# Surface energy and work function of films that contain silver

Each row gives one of 8 films that contain silver, with the surface energy and work function calculated with PBEsol in VASP.

| crystal | crystal structure | film | surface energy (J/m²) | work function (eV) |
|---|---|---|---|---|
| CuAgO4(110) | Imma | 6.1 Å | 0.4 | 6.935 |
| Rb2AgPdF6(100) | I4/mmm | 9.2 Å | 0.4 | 5.349 |
| AlCuAg(11-20) | P3m1 | 4.2 Å | 1.3 | 4.532 |
| Al6Ag(100) | C2/m | 4.3 Å | 1.2 | 4.446 |
| Al2CuAg(11-20) | P-6m2 | 4.3 Å | 1.3 | 4.407 |
| AgSn2(110) | I4/mmm | 6.8 Å | 0.6 | 4.361 |
| InAg2Sn(010) | P2_1/m | 7.4 Å | 0.6 | 4.293 |
| Li2AgP(0001) | P6_3/mmc | 15.2 Å | 0.5 | 2.004 |

The work function does not follow the surface energy in any clear way here. The work function ranges from 2.004 eV for Li2AgP(0001) to 6.935 eV for CuAgO4(110).